Table of crystals that contain lanthanum: band gap and effective electron mass

Below, the band gap and effective electron mass of 9 crystals that contain lanthanum are shown. These values were obtained from LAK calculations in VASP. For the structures, an earlier relaxation with r2SCAN was used.

\begin{tabular}{lrrr}
\hline
crystal & structure & band gap (eV) & electron mass (mₑ) \\
\hline
La4AsN3 & Pm-3m & 0.345 & 0.159 \\
LaHfNO2 & I2\_12\_12\_1 & 3.110 & 0.685 \\
LaAl2BiO6 & P4\_2/mcm & 3.588 & 0.499 \\
La2MgGeO6 & P4/mmm & 3.704 & 0.553 \\
La2MgSiO6 & P4/mmm & 3.808 & 0.572 \\
LaYAl2O6 & P4/mmm & 3.820 & 0.519 \\
LaYZr2O7 & Imma & 4.070 & 0.861 \\
LaLuTaNbO8 & P2 & 4.090 & 2.876 \\
NaLaZr2O6 & Pmma & 4.353 & 0.792 \\
\hline
\end{tabular}

The band gap ranges from 0.345 eV for La4AsN3 to 4.353 eV for NaLaZr2O6. The effective electron mass and the band gap tend to rise together. A larger effective electron mass is mostly found with a larger band gap. One exception is LaHfNO2 compared with LaYAl2O6: LaHfNO2 has the larger effective electron mass of the two (0.685 mₑ against 0.519 mₑ), yet its band gap is smaller (3.110 eV against 3.820 eV).